# Comparing elemental crystals by bulk modulus, transverse speed of sound and mean nearest-neighbour distance

What follows is a set of 13 elemental crystals, with the bulk modulus, transverse speed of sound and mean nearest-neighbour distance of each worked out by calculation with PET-OMat-S in UPET 0.3.1.

| crystal | bulk modulus (GPa) | transverse speed of sound (km/s) | mean nearest-neighbour distance (Å) |
|---|---|---|---|
| C (Ia-3) | 389.82 | 12.224 | 1.47 |
| Ge (Cmcm) | 47.27 | 2.708 | 2.48 |
| S (Pm-3m) | 90.25 | 2.765 | 2.58 |
| Rh (Fd-3m) | 213.99 | 2.517 | 2.66 |
| Pd (Fd-3m) | 150.93 | 2.302 | 2.73 |
| Hf (P6/mmm) | 96.19 | 1.975 | 2.95 |
| Zr (P6/mmm) | 95.67 | 2.565 | 2.99 |
| Mg (C2/m) | 29.93 | 3.152 | 3.17 |
| Zr (hcp) | 88.87 | 2.096 | 3.18 |
| Sn (I4/mmm) | 49.31 | 1.019 | 3.33 |
| Gd (hcp) | 29.69 | 1.643 | 3.56 |
| Ca (fcc) | 16.95 | 2.303 | 3.90 |
| Rb (hcp) | 2.93 | 1.038 | 5.05 |

- As a loose trend, the mean nearest-neighbour distance is smaller in those crystals whose transverse speed of sound is higher.
- One pair that breaks the pattern is Mg and Rh. Although Mg has a higher transverse speed of sound (3.152 km/s, compared with 2.517 km/s for Rh), its mean nearest-neighbour distance is larger (3.17 Å, compared with 2.66 Å).
- The same thing happens with Ca and Hf, whose transverse speeds of sound are 2.303 km/s and 1.975 km/s respectively. Despite the higher transverse speed of sound, Ca ends up with a mean nearest-neighbour distance of 3.90 Å, which is larger than the 2.95 Å of Hf.
- With a transverse speed of sound of 1.019 km/s, Sn nearly matches Rb at 1.038 km/s, yet the two part company on mean nearest-neighbour distance, with 3.33 Å and 5.05 Å.
- Of all the crystals here, C has the highest transverse speed of sound, at 12.224 km/s, and Sn the lowest transverse speed of sound, at 1.019 km/s.